## A comparison of density, band gap and volume per atom among crystals that contain oxygen

The following table summarises calculated density, band gap and volume per atom for 8 crystals that contain oxygen, obtained with vdW-DF2 in VASP 6.6.1. The column for the mean atomic mass requires no calculation, as its values are determined by the chemical formula alone.

\begin{tabular}{lrrrrr}
\hline
crystal & structure & density (g/cm³) & band gap (eV) & mean atomic mass (u) & volume per atom (Å³) \\
\hline
TiVO3 & R3c & 4.49 & 0.26 & 29 & 10.9 \\
Mg4SeO3 & Pm-3m & 3.52 & 3.06 & 28 & 13.2 \\
Rb2Li2Br2O & I4/mmm & 3.32 & 1.74 & 52 & 25.7 \\
Sr2ScNbO6 & Fm-3m & 4.83 & 2.72 & 41 & 14.1 \\
NaNbO3 & R-3 & 4.03 & 3.89 & 33 & 13.5 \\
Zr3O & R-3c & 6.30 & 0.00 & 72 & 19.1 \\
SeCO & R3m & 2.42 & 3.66 & 36 & 24.4 \\
CSO & R3m & 1.54 & 4.50 & 20 & 21.6 \\
\hline
\end{tabular}

The density ranges from 1.54 g/cm³ for CSO to 6.30 g/cm³ for Zr3O. The density and the band gap broadly move in opposite directions. Where the density is higher, the band gap is usually smaller. The trend does not hold for every pair. For NaNbO3 the density is 4.03 g/cm³, higher than the 3.32 g/cm³ of Rb2Li2Br2O, but the band gap of NaNbO3 is 3.89 eV, which is larger than the 1.74 eV found for Rb2Li2Br2O.